# Calculated Poisson's ratio and maximum zone-centre phonon frequency without LO shift for crystals that contain hydrogen

For 9 crystals that contain hydrogen, we calculated the Poisson's ratio and maximum zone-centre phonon frequency without LO shift with r2SCAN, running the unnamed code. Here is what came out.

```
crystal      structure  Poisson's ratio  max. phonon at Γ, no LO shift (cm⁻¹)
Na2H6SeSO10         P1            0.298                                3635.7
Ag2H6SeSO10         P1            0.396                                3490.1
PdSnH6             R-3            0.011                                1661.9
TiH2            I4/mmm            0.423                                1411.6
LuH2          fluorite            0.209                                1223.1
YH2           fluorite            0.226                                1129.1
LaH2          fluorite            0.259                                 961.3
Mg2AsH          P4/mmm            0.215                                 882.7
Cd2AsH          P4/mmm            0.417                                 551.5
```

As far as this table goes, the maximum zone-centre phonon frequency without LO shift and the Poisson's ratio look unrelated. The Poisson's ratio is highest for TiH2 and lowest for PdSnH6, with values of 0.423 and 0.011.